**Density of states near the Fermi level and work function of films with (0001) faces**

The table lists density of states near the Fermi level and work function for 10 films with (0001) faces, calculated with rSCAN in GPAW. The calculations use structures relaxed previously with PBE.

\begin{tabular}{lrrrr}
\hline
crystal & crystal structure & film & DOS within 0.2 eV of the Fermi level (states/eV per atom) & work function (eV) \\
\hline
Mg3Au(0001) & P6\_3/mmc & 17.1 Å & 0.326 & 3.383 \\
LiAg2(0001) & P-3m1 & 13.7 Å & 0.285 & 4.044 \\
Pt2Si3(0001) & P6\_3/mmc & 18.2 Å & 0.295 & 4.413 \\
TaGe2(0001) & P6\_222 & 11.4 Å & 0.565 & 4.484 \\
Ga3Ni2(0001) & P-3m1 & 14.8 Å & 0.251 & 4.677 \\
Cu(0001) & hcp & 19.1 Å & 0.330 & 4.906 \\
FeCo2(0001) & – & 12 Å, Co at the surface & 1.049 & 5.062 \\
Co(0001) & hcp & 12.1 Å & 0.566 & 5.069 \\
NbCo3(0001) & P6\_3/mmc & 6.2 Å & 1.652 & 5.093 \\
FeCoPt(0001) & – & 12 Å, Pt at the surface & 0.590 & 5.133 \\
\hline
\end{tabular}

Crystals with a larger work function tend to have a higher density of states near the Fermi level. An exception: Ga3Ni2(0001) has a larger work function than Mg3Au(0001) (4.677 eV against 3.383 eV), yet its density of states near the Fermi level is lower (0.251 states/eV per atom against 0.326 states/eV per atom).